For 6 crystals of space group P6_3/mmc that contain selenium, the table reports the band gap, bulk modulus, density and mean nearest-neighbour distance as calculated with PBE in VASP.

| crystal | band gap (eV) | bulk modulus (GPa) | density (g/cm³) | mean nearest-neighbour distance (Å) |
|---|---|---|---|---|
| AlAuSe2 | 0.90 | 60.41 | 6.703 | 2.47 |
| CdSe | 0.21 | 46.87 | 5.594 | 2.68 |
| NaNbSe2 | 0.49 | 62.50 | 5.476 | 2.72 |
| GaInSe3 | 0.00 | 54.31 | 5.403 | 2.63 |
| InCuSe2 | 0.00 | 44.86 | 5.056 | 2.40 |
| AlInSe3 | 0.00 | 59.34 | 5.020 | 2.59 |

In most pairs of crystals, the one with the higher density also has the larger band gap. One exception involves CdSe and NaNbSe2. The density of CdSe (5.594 g/cm³) exceeds that of NaNbSe2 (5.476 g/cm³), while its band gap (0.21 eV) is smaller than that of NaNbSe2 (0.49 eV). A mean band gap of 0.00 eV holds for the 3 crystals that contain indium, against 0.53 eV for the rest.